This exercise uses 9 point defects in crystals that contain lithium. Their maximum gap near the Fermi level, defect formation energy and maximum atomic spin moment come from calculations with PBEsol in Quantum ESPRESSO.

| crystal | crystal structure | defect | max. gap near the Fermi level (eV) | defect formation energy (eV) | max. spin moment of an atom (μB) |
|---|---|---|---|---|---|
| Li2NbBiO6 | R3 | Li-on-Nb antisite, cell of 40 atoms | 0.8 | 11.370 | 0.60 |
| NaLiTa2O6 | R3 | Na vacancy, cell of 39 atoms | 4.5 | 5.101 | 0.06 |
| Li3VO4 | Pmn2_1 | Cu interstitial, cell of 33 atoms | 1.9 | 3.263 | 0.26 |
| LiNbZnO4 | P4_122 | Li-on-Nb antisite, cell of 28 atoms | 1.9 | 11.687 | 0.90 |
| Li2MgMn3O8 | R-3m | O vacancy (next to 1 Li and 3 Mn), cell of 27 atoms | 0.3 | 4.017 | 2.43 |
| LiAlSn2O6 | R3 | Li vacancy, cell of 39 atoms | 2.3 | 5.536 | 0.15 |
| LiNbF6 | R-3 | Li vacancy, cell of 31 atoms | 5.3 | 7.971 | 0.09 |
| NaLiY2O4 | P2_1 | Na-on-Y antisite (site 2 of 2), cell of 32 atoms | 4.3 | 9.027 | 0.19 |
| Li2MnF4 | Cmmm | F vacancy (4-fold site), cell of 27 atoms | 1.0 | 5.514 | 4.03 |

The maximum atomic spin moment ranges from 0.06 μB for the Na vacancy in NaLiTa2O6 to 4.03 μB for the F vacancy in Li2MnF4. The maximum gap near the Fermi level and the maximum atomic spin moment mostly move in opposite ways. A crystal with a larger maximum gap near the Fermi level usually has a smaller maximum atomic spin moment. Not every pair follows the trend. Take the Li-on-Nb antisite in LiNbZnO4 and the Li-on-Nb antisite in Li2NbBiO6, with a maximum gap near the Fermi level of 1.9 eV and 0.8 eV. The maximum atomic spin moment values are 0.90 μB and 0.60 μB. So the maximum atomic spin moment of the Li-on-Nb antisite in LiNbZnO4 is larger, against the trend. All defects here are neutral, and the energies refer to exchange of atoms with the pure elements.